Here the calculated transverse speed of sound, lattice parameter c, maximum zone-centre phonon frequency without LO shift and elastic constant C12 are shown for 8 crystals of space group R32. The values come from SevenNet-l3i5+D3(BJ) calculations carried out in SevenNet.

<table>
<tr><th>crystal</th><th>transverse speed of sound (km/s)</th><th>c (Å)</th><th>max. phonon at Γ, no LO shift (cm⁻¹)</th><th>C12 (GPa)</th></tr>
<tr><td>ScAlO3</td><td>5.046</td><td>13.591</td><td>684.9</td><td>161.62</td></tr>
<tr><td>AlInO3</td><td>3.852</td><td>13.634</td><td>687.5</td><td>172.07</td></tr>
<tr><td>YGaO3</td><td>3.321</td><td>14.305</td><td>623.4</td><td>141.25</td></tr>
<tr><td>CdSnO3</td><td>2.510</td><td>14.567</td><td>611.0</td><td>143.12</td></tr>
<tr><td>Mg2SiCO6</td><td>3.988</td><td>14.854</td><td>1311.4</td><td>42.27</td></tr>
<tr><td>YInO3</td><td>3.042</td><td>15.003</td><td>576.3</td><td>132.43</td></tr>
<tr><td>GaInS3</td><td>2.136</td><td>17.112</td><td>341.9</td><td>83.87</td></tr>
<tr><td>Sr2SiCO6</td><td>2.530</td><td>17.795</td><td>1343.7</td><td>55.19</td></tr>
</table>

Of the crystals in the table, AlInO3 has the highest elastic constant C12, at 172.07 GPa, and Mg2SiCO6 has the lowest, at 42.27 GPa. In this table, a larger lattice parameter c mostly goes along with a lower elastic constant C12.

One exception is GaInS3 compared with Mg2SiCO6: its lattice parameter c is larger, 17.112 Å against 14.854 Å, but its elastic constant C12 of 83.87 GPa is higher than the 42.27 GPa of Mg2SiCO6. A similar lattice parameter c does not mean a similar elastic constant C12 here. The lattice parameter c is 14.854 Å for Mg2SiCO6 and 15.003 Å for YInO3, while the elastic constant C12 is 42.27 GPa and 132.43 GPa.